The table below lists the effective hole masses of 11 crystals that contain lithium, calculated with PBE+D3(BJ) in VASP. The crystal structures had been relaxed with PBEsol before these calculations. The mean atomic mass follows from the formula, so it is not a calculated result.

```
crystal    structure  mean atomic mass (u)  hole mass (mₑ)
LiH2N            I-4                   5.7             4.2
NaLiH4N2        Fdd2                   7.7             1.3
CaLi4N2     I4_1/amd                  13.7             3.3
NaLiS2          P3m1                  23.5             1.5
Na3LiS4        P-6m2                  25.5             0.9
Li5BrCl4      I4/mmm                  25.6             1.0
BaLi4N2     I4_1/amd                  27.6             2.0
LiAgCS3           Cc                  37.2             1.0
NaLiSe2        P-6m2                  47.0             1.0
LiInAg6S4       I222                  74.8             0.9
NaLiAg6I8      F-43m                 105.8             0.5
```

In general, the mean atomic mass tends to be lower where the effective hole mass is larger, though not in every case. LiAgCS3 goes against this trend. Its effective hole mass is larger than that of Na3LiS4, 1.0 mₑ against 0.9 mₑ. Yet its mean atomic mass is higher, 37.2 u against 25.5 u. For the 4 crystals in the table that contain nitrogen, the mean effective hole mass comes to 2.7 mₑ. The remaining crystals have a mean of 1.0 mₑ.